Table of distance to the site's neighbours and change in volume per atom for point defects in crystals that contain sulfur

This table holds distance to the site's neighbours and change in volume per atom for 14 point defects in crystals that contain sulfur. The values come from PBE+D3(BJ) calculations in GPAW 26.7.0.

```
crystal,crystal structure,defect,mean distance to neighbours (Å),change in volume (%)
NbMoS4,P-6m2,6.25% Bi,2.9367,2.0
ReMo3Se4S4,Pm,25% Br,2.8548,4.7
Sn3Se4S2,P3m1,25% Cl,2.8449,1.4
MoS2,P6_3/mmc,6.25% I,2.7866,3.4
PtSnS4,P2/m,"25% As, −2.25% biaxial strain in the (001) plane",2.7021,2.8
TaWSeS3,P3m1,"Sb-doped, cell of 24 atoms",2.6696,2.2
W2SeS3,P3m1,"Br-doped, cell of 36 atoms",2.6425,0.0
Mo2TeSe2S,P3m1,25% As,2.5601,-1.4
TiSeS,P-3m1,"Cl-doped, cell of 24 atoms",2.5245,1.6
As2S3,C2/m,"Ge-doped, cell of 30 atoms",2.5236,-0.5
HfSeS,P2/m,"Nb-doped, −3% biaxial strain in the (100) plane, cell of 24 atoms",2.5149,-0.5
ZrMoS4,R3m,"Hf-doped, cell of 24 atoms",2.5130,0.0
ZnPbSeS,P3m1,25% Al,2.3884,-2.9
WS2,P6_3/mmc,"25% N, +3% biaxial strain in the (0001) plane",2.0811,-5.8
```

The largest change in volume per atom belongs to ReMo3Se4S4 with 25% Br, the smallest to WS2 with 25% N. Change in volume per atom and distance to the site's neighbours mostly rise together here. Compare Hf-doped ZrMoS4 and Mo2TeSe2S with 25% As: the change in volume per atom is 0.0 % against −1.4 %, the distance to the site's neighbours 2.5130 Å against 2.5601 Å, so Hf-doped ZrMoS4 combines a larger change in volume per atom with a distance to the site's neighbours that is smaller.